The table lists the elastic constant C33 and longitudinal speed of sound of 14 crystals of space group R-3m that contain platinum, calculated with PBEsol in the unnamed plane-wave code.

| crystal | C33 (GPa) | longitudinal speed of sound (km/s) |
|---|---|---|
| Cu5Pt3 | 340 | 4.618 |
| Sc4GaPt3 | 205 | 4.316 |
| Ti2Co3Pt3 | 445 | 5.500 |
| K4PdPt | 22 | 2.595 |
| Ti3Co4Pt | 340 | 5.669 |
| AuPt | 311 | 3.838 |
| Pt3Ru2 | 497 | 5.072 |
| Ta2Al3Pt | 399 | 5.547 |
| Rb4PdPt | 19 | 2.178 |
| Pd5Pt3 | 352 | 4.553 |
| PtSnO2 | 304 | 4.021 |
| Cs4PdPt | 17 | 1.909 |
| Ag5Pt3 | 261 | 4.080 |
| Pt4GeTe5 | 134 | 3.776 |

Cs4PdPt shows the lowest longitudinal speed of sound, 1.909 km/s, and Ti3Co4Pt the highest, 5.669 km/s. In most pairs of crystals, the one with the higher elastic constant C33 also has the higher longitudinal speed of sound. AuPt and Sc4GaPt3 go against this tendency: AuPt has the higher elastic constant C33 (311 GPa against 205 GPa), yet its longitudinal speed of sound is lower (3.838 km/s against 4.316 km/s). K4PdPt 2.595 km/s, Rb4PdPt 2.178 km/s, Cs4PdPt 1.909 km/s: each step moves one element down its group, and each step lowers the longitudinal speed of sound. Crystals that contain palladium (4 of them) reach a mean longitudinal speed of sound of 2.809 km/s, against 4.644 km/s for the rest.